The table lists mean nearest-neighbour distance and lattice parameter b for 9 crystals of space group Cm. All values were calculated with Tersoff in LAMMPS 22 Jul 2025.

| crystal | mean nearest-neighbour distance (Å) | b (Å) |
|---|---|---|
| Si5Ge2 | 2.364 | 3.89 |
| Si3Ge2 | 2.372 | 3.91 |
| Si7C | 2.115 | 3.54 |
| SiGe3 | 2.405 | 3.96 |
| Si3Ge13 | 2.422 | 3.97 |
| Si4Ge | 2.361 | 3.87 |
| Si7Ge3 | 2.367 | 3.89 |
| Si2Ge | 2.371 | 3.89 |
| Si3C2 | 1.830 | 3.20 |

Compare mean nearest-neighbour distance and lattice parameter b. In most cases, the crystal with the larger mean nearest-neighbour distance also has the larger lattice parameter b. Si3Ge13 has the largest mean nearest-neighbour distance, at 2.422 Å. Si3C2 has the smallest, at 1.830 Å.